**Mean nearest-neighbour distance, transverse speed of sound and shear modulus of elemental crystals**

The table below lists the mean nearest-neighbour distance, transverse speed of sound and shear modulus of 9 elemental crystals, calculated with rSCAN in VASP.

| crystal | structure | mean nearest-neighbour distance (Å) | transverse speed of sound (km/s) | shear modulus (GPa) |
|---|---|---|---|---|
| Sn | diamond | 2.85 | 2.1 | 25 |
| Ag | fcc | 2.90 | 1.7 | 31 |
| Pd | fcc | 2.76 | 1.9 | 42 |
| Ge | diamond | 2.46 | 3.2 | 55 |
| Si | diamond | 2.35 | 5.5 | 70 |
| W | bcc | 2.73 | 2.8 | 157 |
| Rh | fcc | 2.69 | 3.6 | 163 |
| Ir | fcc | 2.72 | 3.2 | 235 |
| C | diamond | 1.54 | 12.5 | 554 |

As a rule, the higher the transverse speed of sound, the smaller the mean nearest-neighbour distance, though not without exceptions. One pair that goes against it is Sn (transverse speed of sound 2.1 km/s, mean nearest-neighbour distance 2.85 Å) and Pd (transverse speed of sound 1.9 km/s, mean nearest-neighbour distance 2.76 Å). Sn has the higher transverse speed of sound, yet its mean nearest-neighbour distance is larger.